For 15 crystals that contain nitrogen, the elastic constant C13, longitudinal speed of sound, transverse speed of sound and Fermi velocity were calculated with PBEsol using the unnamed code and are given below.

\begin{tabular}{lrrrrr}
\hline
crystal & structure & C13 (GPa) & longitudinal speed of sound (km/s) & transverse speed of sound (km/s) & mean Fermi velocity (×10⁵ m/s) \\
\hline
InCd2N & R-3m & 49 & 3.545 & 1.82 & 5.174 \\
Zn2InN & R-3m & 47 & 4.302 & 2.29 & 6.096 \\
WN & NiAs type & 313 & 5.790 & 2.67 & 4.688 \\
TaGaN2 & P3m1 & 134 & 5.545 & 2.70 & 3.936 \\
RuWN2 & P3m1 & 264 & 5.909 & 2.71 & 3.735 \\
TaAlN2 & P3m1 & 163 & 6.127 & 2.97 & 3.157 \\
HfMoN & P3m1 & 150 & 5.875 & 3.28 & 5.825 \\
LaHfN2 & R-3m & 137 & 5.979 & 3.51 & 7.206 \\
ZrMoN & P3m1 & 142 & 6.827 & 3.76 & 5.676 \\
TiInN2 & P4/mmm & 149 & 7.075 & 3.86 & 4.482 \\
ZrHfN2 & P-6m2 & 134 & 6.770 & 3.91 & 4.921 \\
LaZrN2 & R-3m & 133 & 6.896 & 4.04 & 7.358 \\
TiCoN2 & P3m1 & 175 & 8.225 & 4.12 & 3.042 \\
TiTaCN & P4/mmm & 132 & 7.561 & 4.44 & 7.960 \\
ZrCrN2 & P-3m1 & 176 & 7.999 & 4.67 & 2.921 \\
\hline
\end{tabular}

The elastic constant C13 spans from 47 GPa for Zn2InN to 313 GPa for WN. A higher Fermi velocity mostly goes with a lower elastic constant C13. Compared with TaGaN2, HfMoN has a higher Fermi velocity, 5.825 ×10⁵ m/s against 3.936 ×10⁵ m/s, and nevertheless a higher elastic constant C13, 150 GPa against 134 GPa. Crystals that contain indium, 3 in number, average 82 GPa in elastic constant C13, while the rest average 171 GPa.